### Crystals of four elements: calculated effective electron mass, mean nearest-neighbour distance and minimum direct gap

This table collects calculated effective electron mass, mean nearest-neighbour distance and minimum direct gap for 6 crystals of four elements, obtained with WC in Quantum ESPRESSO. Values of mean atomic mass follow from each formula and are not outputs of the calculations.

| crystal | mean atomic mass (u) | electron mass (mₑ) | mean nearest-neighbour distance (Å) | minimum direct gap (eV) |
|---|---|---|---|---|
| CuCSN (P6_3mc) | 30.4 | 0.78 | 1.47 | 2.26 |
| ScGaCu2O4 (P-3m1) | 38.2 | 0.47 | 1.88 | 1.55 |
| LaScAl2O6 (R32) | 33.4 | 2.09 | 1.96 | 3.86 |
| K2GePbO4 (C2) | 52.8 | 1.37 | 2.08 | 2.98 |
| MgPbSeS (P3m1) | 85.6 | 0.42 | 2.58 | 1.72 |
| SrMg2AsP (P3m1) | 48.4 | 0.37 | 2.73 | 1.83 |

Crystals with a larger effective electron mass mostly have a larger minimum direct gap as well, though not without exception. Compare ScGaCu2O4 and SrMg2AsP: the effective electron mass is 0.47 mₑ for ScGaCu2O4 and 0.37 mₑ for SrMg2AsP, yet the minimum direct gap of ScGaCu2O4, 1.55 eV, is smaller than that of SrMg2AsP, 1.83 eV. The effective electron mass ranges from 0.37 mₑ for SrMg2AsP to 2.09 mₑ for LaScAl2O6.